Crystals that contain tin and their calculated effective hole mass and mean nearest-neighbour distance

In the table below are the effective hole mass and mean nearest-neighbour distance of 10 crystals that contain tin. These values were not taken from elsewhere but calculated by us with PBE in VASP 6.6.1. The column for mean atomic mass is derived from the formulas alone and required no calculation.

```
crystal             mean atomic mass (u)  hole mass (mₑ)  mean nearest-neighbour distance (Å)
Ca2TiSnO6 (P4/mmm)                    34             1.4                                2.116
SnSiO4 (Cmmm)                         35             1.4                                1.854
Si11Sn (Cm)                           36             0.2                                2.380
Mg2Sn3O8 (P6_3mc)                     41             3.2                                2.066
SnO2 (P4_2/mnm)                       50             1.5                                2.092
SnO2 (Pa-3)                           50             2.7                                2.113
HfSn3O8 (P2/m)                        55             1.6                                2.092
SnC (R3m)                             65             0.2                                2.202
Hf5SnN8 (F-43m)                       80             0.6                                2.126
GeSnTeS (R3m)                         88             0.2                                2.804
```

Among these crystals, GeSnTeS has the largest mean nearest-neighbour distance, at 2.804 Å, while SnSiO4 has the smallest, at 1.854 Å. On the whole, crystals with a larger effective hole mass tend to have a smaller mean nearest-neighbour distance, although the trend is not without exceptions. This tendency does not hold everywhere. SnO2 (Pa-3) has a larger effective hole mass than SnSiO4 (2.7 mₑ against 1.4 mₑ), yet its mean nearest-neighbour distance of 2.113 Å is larger than the 1.854 Å of SnSiO4.